The table lists the lattice parameter a, density and formation energy of 12 crystals of space group Pmm2 that contain nitrogen. All values were calculated with r2SCAN+rVV10 in VASP.

```
crystal	a (Å)	density (g/cm³)	formation energy (eV/atom)
InBPN	3.004	3.998	0.54
GaBPN	3.264	3.182	0.40
BaPbNCl	3.775	6.131	-0.79
CrMoN2	2.723	8.063	-0.51
InBN2	2.855	5.181	-0.11
YSc2AlN4	3.182	4.691	-1.85
NbMoN2	2.862	8.549	-0.93
Hf2TaNbN4	3.040	12.888	-1.68
WMoN2	2.855	12.591	-0.40
Zr2TaNbN4	3.066	9.403	-1.67
ScBN2	2.767	3.380	-0.92
AlBN2	2.754	2.544	-1.02
```

No clear tendency links the lattice parameter a to the formation energy in these data.